# Calculated density, mean nearest-neighbour distance and formation energy of crystals of three elements

Listed below are the density, mean nearest-neighbour distance and formation energy of 7 crystals of three elements, as calculated with r2SCAN using VASP 6.6.1.

| crystal | structure | density (g/cm³) | mean nearest-neighbour distance (Å) | formation energy (eV/atom) |
|---|---|---|---|---|
| Zn4Se3S | Cm | 5.03 | 2.392 | -0.8750 |
| LaAlSe3 | cubic perovskite | 5.63 | 2.662 | -1.3392 |
| Sc2SnSe4 | I-4m2 | 4.91 | 2.685 | -1.3962 |
| ZnHg5Te6 | P31m | 7.39 | 2.766 | -0.2455 |
| TaNbSb2 | Imm2 | 10.11 | 2.793 | -0.1050 |
| YAg3Br6 | Fm-3m | 4.50 | 2.966 | -0.8847 |
| SrMg2Bi2 | P-3m1 | 5.71 | 3.047 | -0.7604 |

The density is highest for TaNbSb2 (10.11 g/cm³) and lowest for YAg3Br6 (4.50 g/cm³). In general, a higher formation energy is accompanied by a higher density.

Counter to this tendency, the density of Zn4Se3S (5.03 g/cm³) is lower than that of LaAlSe3 (5.63 g/cm³), even though the formation energy of Zn4Se3S is higher (-0.8750 eV/atom vs -1.3392 eV/atom). The 3 crystals that contain selenium have a mean density of 5.19 g/cm³, whereas the mean for the remaining crystals is 6.93 g/cm³.